Using SIESTA 5.4.2 with revPBE, I obtained minimum direct gap and effective hole mass for 17 crystals that contain yttrium. These are listed in the table. All structures used here had first been relaxed with PBEsol. I did not calculate the mean atomic mass. It is taken from the formula of each crystal.

```
crystal,structure,minimum direct gap (eV),hole mass (mₑ),mean atomic mass (u)
Rb2LuYMg8Sb8,C2/m,0.50,0.19,80
YSc2AlN4,I-4m2,0.41,0.34,33
Y2Sc2InN5,Cm,1.49,0.46,45
YSc2AlN4,Cm,1.34,0.49,33
Y2Sc2AlN5,Cm,0.92,0.54,36
YSc4In3N8,Pm,1.21,0.57,45
Y2Sc2GaN5,Cm,1.18,0.61,41
YScGaN3,P3m1,1.82,0.65,41
LaYSc2O6,P4/mmm,2.63,0.72,41
LuYAl2O6,P4/mmm,3.71,0.75,41
KY3TeSeS3,P-6,1.21,0.77,68
NaY3TeSeS3,P-6,1.54,0.79,66
Y3AgTeSeS3,P-6,1.91,0.85,75
LaYGa2O6,P4/mmm,3.23,0.86,46
NaYGe2O6,P4/mmm,1.86,1.82,35
YTaO4,P2_1,3.34,1.88,56
Y2SiGeO7,Cm,4.74,3.07,36
```

On the whole, a larger minimum direct gap goes with a larger effective hole mass in this table. An exception is LuYAl2O6: its minimum direct gap (3.71 eV) is larger than that of NaYGe2O6 (1.86 eV), yet its effective hole mass (0.75 mₑ) is smaller than that of NaYGe2O6 (1.82 mₑ). Down the group, the effective hole mass does not move steadily in either direction: Y2Sc2AlN5 0.54 mₑ, Y2Sc2GaN5 0.61 mₑ, Y2Sc2InN5 0.46 mₑ. The results do not establish that all of these crystals can be made. Some of them are only known on paper.